Calculated density and mean nearest-neighbour distance of crystals that contain zinc

We report the density and mean nearest-neighbour distance of 15 crystals that contain zinc, calculated at the PET-MAD-S 1.6+D3(BJ) level with UPET 0.3.1. The mean atomic mass comes from the formula alone and needs no calculation.

```
crystal      structure  density (g/cm³)  mean nearest-neighbour distance (Å)  mean atomic mass (u)
Zn4Hg4Te5S3       P3m1             6.71                                 2.56                112.38
ZnSnAsP             Cc             5.12                                 2.42                 72.50
ZnSnO2            Pmm2             5.51                                 2.04                 54.02
Zn3Cd2Te4Se        R3m             5.73                                 2.63                101.03
Zn5Se2S3           R3m             4.71                                 2.35                 58.10
ZnHgTeSe          Pmm2             6.93                                 2.57                118.14
Zn2TeSe           P3m1             5.57                                 2.49                 84.33
MgZnTe2          P-4m2             4.71                                 2.68                 86.22
Zn3SeS2           C222             5.12                                 2.38                 56.54
Mg2Zn2CdTe5       Imm2             4.95                                 2.71                 92.98
MgZnO2            Cmmm             4.15                                 1.94                 30.42
Zn2TeS             R3m             5.13                                 2.40                 72.60
MgZnSe2           P3m1             4.26                                 2.47                 61.91
CaZnAsI           P3m1             4.08                                 2.68                 76.82
Zn2CdHgSe4         R3m             6.20                                 2.51                 94.96
```

Among these crystals, Mg2Zn2CdTe5 has the largest mean nearest-neighbour distance (2.71 Å) and MgZnO2 the smallest (1.94 Å). As a general tendency, the mean nearest-neighbour distance is larger in crystals whose mean atomic mass is higher. Compare ZnHgTeSe and Mg2Zn2CdTe5: the mean atomic mass is higher for ZnHgTeSe (118.14 u against 92.98 u), while the mean nearest-neighbour distance of ZnHgTeSe is smaller (2.57 Å against 2.71 Å).